## Minimum direct gap, effective hole mass, shear modulus and elastic constant C44 of crystals that contain gallium from calculation

For 7 crystals that contain gallium, we calculated the minimum direct gap, effective hole mass, shear modulus and elastic constant C44 with r2SCAN+D3(BJ), using GPAW 26.7.0. The results are given below.

```json
[
  {"crystal": "GaBP2", "structure": "P-4m2", "minimum direct gap (eV)": 0.96, "hole mass (mₑ)": 0.244, "shear modulus (GPa)": 89, "C44 (GPa)": 105.4},
  {"crystal": "AlGa2P3", "structure": "I-4m2", "minimum direct gap (eV)": 2.11, "hole mass (mₑ)": 0.274, "shear modulus (GPa)": 55, "C44 (GPa)": 69.8},
  {"crystal": "AlGa2As3", "structure": "I-4m2", "minimum direct gap (eV)": 1.47, "hole mass (mₑ)": 0.177, "shear modulus (GPa)": 47, "C44 (GPa)": 59.6},
  {"crystal": "AlGaInP3", "structure": "P3m1", "minimum direct gap (eV)": 1.59, "hole mass (mₑ)": 0.276, "shear modulus (GPa)": 46, "C44 (GPa)": 40.2},
  {"crystal": "AlGa2Sb3", "structure": "I-4m2", "minimum direct gap (eV)": 0.89, "hole mass (mₑ)": 0.146, "shear modulus (GPa)": 35, "C44 (GPa)": 43.5},
  {"crystal": "GaInS2", "structure": "P-6m2", "minimum direct gap (eV)": 1.53, "hole mass (mₑ)": 0.465, "shear modulus (GPa)": 20, "C44 (GPa)": 10.0},
  {"crystal": "GaIn3Te4", "structure": "P3m1", "minimum direct gap (eV)": 0.60, "hole mass (mₑ)": 0.193, "shear modulus (GPa)": 14, "C44 (GPa)": 9.2}
]
```

The elastic constant C44 spans from 9.2 GPa for GaIn3Te4 to 105.4 GPa for GaBP2. The elastic constant C44 mostly increases together with the shear modulus.

AlGaInP3 departs from this trend. Its shear modulus is higher than that of AlGa2Sb3 (46 GPa against 35 GPa), yet its elastic constant C44 is lower (40.2 GPa against 43.5 GPa). Going down the group (AlGa2P3 69.8 GPa, AlGa2As3 59.6 GPa, AlGa2Sb3 43.5 GPa), the elastic constant C44 decreases at every step.